**Ionisation energy, minimum direct gap, electron affinity and surface energy: calculated values for films that contain phosphorus**

The table lists the ionisation energy, minimum direct gap, electron affinity and surface energy of 8 films that contain phosphorus, calculated with r2SCAN in GPAW.

| crystal | crystal structure | film | ionisation energy (eV) | minimum direct gap (eV) | electron affinity (eV) | surface energy (J/m²) |
|---|---|---|---|---|---|---|
| Al2InBP4(11-20) | P3m1 | 5.6 Å | 5.251 | 0.69 | 4.7 | 0.628 |
| B3P2N(100) | Imm2 | 6.0 Å | 5.780 | 1.62 | 4.5 | 1.224 |
| HgP4(010) | P2_1/c | 13.0 Å | 5.072 | 0.69 | 4.4 | 0.728 |
| Cd2PCl(11-20) | R3m | 8.6 Å | 5.515 | 1.29 | 4.2 | 0.240 |
| In3As2P(100) | Imm2 | 8.5 Å | 5.244 | 1.30 | 3.9 | 0.608 |
| AlP(11-20) | wurtzite | 15.4 Å | 5.942 | 2.25 | 3.7 | 0.940 |
| BiPO4(001) | Cmcm | 7.2 Å | 7.424 | 4.64 | 2.8 | 0.362 |
| BaCd2P2(10-11) | P-3m1 | 10.3 Å | 3.724 | 1.35 | 2.4 | 0.431 |

Crystals with a larger minimum direct gap tend to have a higher ionisation energy. The tendency does not hold for BaCd2P2(10-11) and Al2InBP4(11-20). The minimum direct gap of BaCd2P2(10-11), 1.35 eV, is larger than that of Al2InBP4(11-20), 0.69 eV, but its ionisation energy, 3.724 eV, is lower than the 5.251 eV of Al2InBP4(11-20). The ionisation energy is highest for BiPO4(001) (7.424 eV) and lowest for BaCd2P2(10-11) (3.724 eV).